I ran RPBE+D3 calculations in GPAW 26.7.0 for 14 crystals of three elements and collected their band gap, mean nearest-neighbour distance and density in the table below. Mean atomic mass is taken from the formula and is not an output of the runs.

| crystal | mean atomic mass (u) | band gap (eV) | mean nearest-neighbour distance (Å) | density (g/cm³) |
|---|---|---|---|---|
| GaInSb2 (P3m1) | 107.0 | 0.00 | 2.7285 | 5.45 |
| Cd4Te3S (P-43m) | 108.1 | 0.70 | 2.6815 | 5.50 |
| Mg2PI (P3m1) | 51.6 | 2.07 | 2.6460 | 3.41 |
| Cd2TeS (P-4m2) | 96.1 | 0.64 | 2.6422 | 5.31 |
| GaInSe2 (P6_3mc) | 85.6 | 0.39 | 2.5861 | 5.12 |
| SnPbP2 (P3m1) | 97.0 | 0.66 | 2.5843 | 5.05 |
| Cd2SeS (P-4m2) | 84.0 | 0.92 | 2.5814 | 5.14 |
| Mg2PCl (P3m1) | 28.8 | 1.87 | 2.5003 | 2.21 |
| GePbP2 (P3m1) | 85.4 | 0.26 | 2.4368 | 5.03 |
| SiPbP2 (P3m1) | 74.3 | 0.35 | 2.3648 | 4.64 |
| Ga4As3N (P-43m) | 64.7 | 0.00 | 2.2354 | 5.31 |
| Li3PS4 (I-42m) | 22.5 | 2.91 | 2.2013 | 1.95 |
| SiSnC2 (R3m) | 42.7 | 0.98 | 1.9621 | 5.32 |
| NaClO4 (Cmcm) | 20.4 | 5.52 | 1.6350 | 2.36 |

On the whole, the mean atomic mass is higher where the mean nearest-neighbour distance is larger. I note Mg2PI against GePbP2 as an exception: the mean nearest-neighbour distance is 2.6460 Å vs. 2.4368 Å, so the mean nearest-neighbour distance of Mg2PI is larger, while its mean atomic mass, 51.6 u, is lower than the 85.4 u I get for GePbP2. GaInSb2 has the largest mean nearest-neighbour distance in the table, 2.7285 Å, and NaClO4 has the smallest mean nearest-neighbour distance, 1.6350 Å. Similar mean nearest-neighbour distance does not mean similar mean atomic mass here: Mg2PI (2.6460 Å, 51.6 u) and Cd2TeS (2.6422 Å, 96.1 u). Going down the group in the series SiPbP2 2.3648 Å, GePbP2 2.4368 Å, SnPbP2 2.5843 Å, the mean nearest-neighbour distance rises at every step. The band gaps are RPBE+D3 values, and these are usually smaller than measured ones.